## Calculated minimum direct gaps of crystals that contain arsenic

Calculated with mBJ in VASP, the minimum direct gaps of 9 crystals that contain arsenic are collected in the table below. Relaxation of the crystal structures had been done beforehand with r2SCAN. From the formula alone follows the mean atomic mass, which is therefore not a calculated quantity.

```
crystal   structure  minimum direct gap (eV)  mean atomic mass (u)
In3SbAsP         Cm                      0.5                    95
GaIn5As6       P31m                      0.7                    91
RuAs2          Pnnm                      1.0                    84
Ag6AsPS6         R3                      2.3                    68
Ga2AsP       Pmn2_1                      2.1                    61
ZnSiAs2       I-42d                      1.8                    61
Zr7As4O8        P-1                      0.9                    56
CaAlAsO      P6_3mc                      3.6                    39
Al3AsP2       P-4m2                      2.3                    36
```

The minimum direct gap and the mean atomic mass tend to move in opposite directions: crystals with a larger minimum direct gap mostly show a lower mean atomic mass. Compare Ag6AsPS6 and Zr7As4O8. Although the minimum direct gap of Ag6AsPS6 is larger (2.3 eV against 0.9 eV), its mean atomic mass (68 u) is higher than the 56 u of Zr7As4O8. Of all entries, CaAlAsO shows the largest minimum direct gap and In3SbAsP the smallest, with 3.6 eV and 0.5 eV respectively.